Calculated values (r2SCAN, GPAW) of the mean nearest-neighbour distance, formation energy and density are listed for 15 crystals of space group Pm. Unlike the other columns, the mean atomic mass is not a result of the calculations but of the formula.

| crystal | mean nearest-neighbour distance (Å) | formation energy (eV/atom) | density (g/cm³) | mean atomic mass (u) |
|---|---|---|---|---|
| Al5InSb6 | 2.677 | -0.2677 | 4.491 | 81.7 |
| TaNbW2Si6Ge2 | 2.641 | -0.2734 | 9.174 | 79.6 |
| In4SbAsP2 | 2.601 | -0.3119 | 5.220 | 89.7 |
| Cd4TeSeS2 | 2.594 | -0.7208 | 5.281 | 90.0 |
| In8As5P3 | 2.587 | -0.3873 | 5.269 | 86.6 |
| ZrTiSiGe | 2.584 | -0.8130 | 5.930 | 60.0 |
| HfTiSiGe | 2.573 | -0.7419 | 8.236 | 81.8 |
| Nb2Mo2Se5S | 2.522 | -0.8185 | 6.815 | 80.5 |
| Ta5Pt3Si8 | 2.483 | -0.3739 | 11.752 | 107.2 |
| Nb2Mo2Se3S3 | 2.459 | -0.9294 | 6.318 | 71.1 |
| CoNiPt2Ge4 | 2.382 | -0.3544 | 11.266 | 99.8 |
| Ti2Co3PtSi2 | 2.377 | -0.3669 | 8.472 | 65.5 |
| Zn4SeS3 | 2.340 | -0.9596 | 4.484 | 54.6 |
| Ta2WMoCN | 2.132 | -0.4825 | 14.247 | 111.3 |
| Si4GeC3 | 1.960 | 0.0861 | 3.667 | 27.6 |

Of all entries, Al5InSb6 has the largest mean nearest-neighbour distance and Si4GeC3 the smallest: 2.677 Å and 1.960 Å. No clear link between mean nearest-neighbour distance and formation energy is visible here. The mean nearest-neighbour distance of In4SbAsP2, 2.601 Å, is close to that of HfTiSiGe, 2.573 Å. Their formation energies, -0.3119 eV/atom and -0.7419 eV/atom, are not. Whether each of these crystals can actually be made is not established by the calculations, and some are known only on paper.